# Crystals of space group P4/mcc with their computed elastic constant C44 and lattice parameter c

We calculated the elastic constant C44 and lattice parameter c for 6 crystals of space group P4/mcc using MACE-MPA-0 in MACE, and the results are gathered in the table.

```
crystal  C44 (GPa)   c (Å)
Mn4CoP          74  4.5963
CoW4P          119  4.8623
Nb4VSi          63  5.1968
Nb4WSi          67  5.2259
NbTe4           23  6.6345
TaTe4           22  6.6720
```

Of all entries, CoW4P has the highest elastic constant C44 (119 GPa) and TaTe4 has the lowest elastic constant C44 (22 GPa). Looking down the table, you will see that a lower elastic constant C44 mostly comes with a larger lattice parameter c, although not in every case. CoW4P runs against this trend. Its lattice parameter c is larger than that of Mn4CoP (4.8623 Å against 4.5963 Å), yet its elastic constant C44 is higher (119 GPa against 74 GPa).